## Films that contain germanium: work function and maximum atomic spin moment

Listed here are 7 films that contain germanium together with their work function and maximum atomic spin moment, each obtained from an LDA calculation in CP2K. Structural relaxation was done separately, with PBEsol, prior to the calculations reported here.

```
crystal        crystal structure   film  work function (eV)  max. spin moment of an atom (μB)
Fe3Ge(111)            Cu3Au type  6.2 Å                 4.6                              2.42
MnAlGe(100)               P4/nmm  9.6 Å                 4.6                              3.03
Fe3Ge2(11-20)              P-6m2  3.9 Å                 4.6                              2.36
MnNi2Ge(110)             Heusler  6.1 Å                 4.5                              4.09
MnCoGe(11-20)           P6_3/mmc  4.0 Å                 4.5                              3.20
MnGe(001)                  P2_13  4.7 Å                 4.2                              3.16
MgMnGe(100)               P4/nmm  5.7 Å                 4.1                              3.28
```

At 4.09 μB, the maximum atomic spin moment of MnNi2Ge(110) is the largest listed, whereas that of Fe3Ge2(11-20), at 2.36 μB, is the smallest. There is a broad tendency for the work function to move opposite to the maximum atomic spin moment, so that a larger maximum atomic spin moment mostly comes with a smaller work function. Not every pair follows it, however. For MnNi2Ge(110) the maximum atomic spin moment is 4.09 μB and for MnGe(001) it is 3.16 μB, so MnNi2Ge(110) has the larger maximum atomic spin moment, but its work function of 4.5 eV is larger than the 4.2 eV found for MnGe(001).